### Computed band gap, mean nearest-neighbour distance and effective electron mass for crystals that contain bromine

We worked through 9 crystals that contain bromine in VASP 6.6.1, computing the band gap, mean nearest-neighbour distance and effective electron mass of each with rev-vdW-DF2, and the results went into the table below.

```
crystal,band gap (eV),mean nearest-neighbour distance (Å),electron mass (mₑ)
Be4IBr6Cl (Pm),4.755,2.18,0.5
Na4Br3Cl (Pm-3m),4.309,2.93,0.3
SiBr4 (P2_1/c),3.767,2.21,0.6
SnPbI2Br2 (R3m),2.037,3.10,0.4
CdSnI3Br (Cm),1.612,2.97,0.6
AuBr (P4_2/ncm),1.376,2.50,0.6
SiH5CBrN2Cl2 (Pmm2),1.267,1.51,0.3
CoBr2Cl (Cmcm),0.649,2.32,1.1
TeBr2 (rutile),0.642,2.81,0.3
```

For band gap, the range ran from 0.642 eV for TeBr2 up to 4.755 eV for Be4IBr6Cl. Between effective electron mass and band gap we found no clear relation in this table.